## Calculated band gap, elastic constant C44, elastic constant C12 and effective electron mass of crystals that contain fluorine

The table below listed the band gap, elastic constant C44, elastic constant C12 and effective electron mass of 6 crystals that contain fluorine, all calculated with LDA in GPAW.

| crystal | band gap (eV) | C44 (GPa) | C12 (GPa) | electron mass (mₑ) |
|---|---|---|---|---|
| NaInF4 (R-3m) | 4.290 | 37.4 | 75.86 | 0.52 |
| NaTlF4 (R-3m) | 2.752 | 31.5 | 66.96 | 0.55 |
| NaYF4 (R-3m) | 6.808 | 32.4 | 53.98 | 0.56 |
| CaAgTeF (P4/nmm) | 1.366 | 33.4 | 46.56 | 0.22 |
| BaClF (P4/nmm) | 5.077 | 21.7 | 31.62 | 0.51 |
| Cs2NaBiF6 (Fm-3m) | 4.848 | 17.8 | 25.55 | 1.26 |

On the whole, the elastic constant C44 was higher where the elastic constant C12 was higher. Comparing NaTlF4 with CaAgTeF gave a counterexample. The elastic constant C12 of NaTlF4, 66.96 GPa, was higher than that of CaAgTeF, 46.56 GPa, whereas its elastic constant C44, 31.5 GPa, was lower than the 33.4 GPa found for CaAgTeF.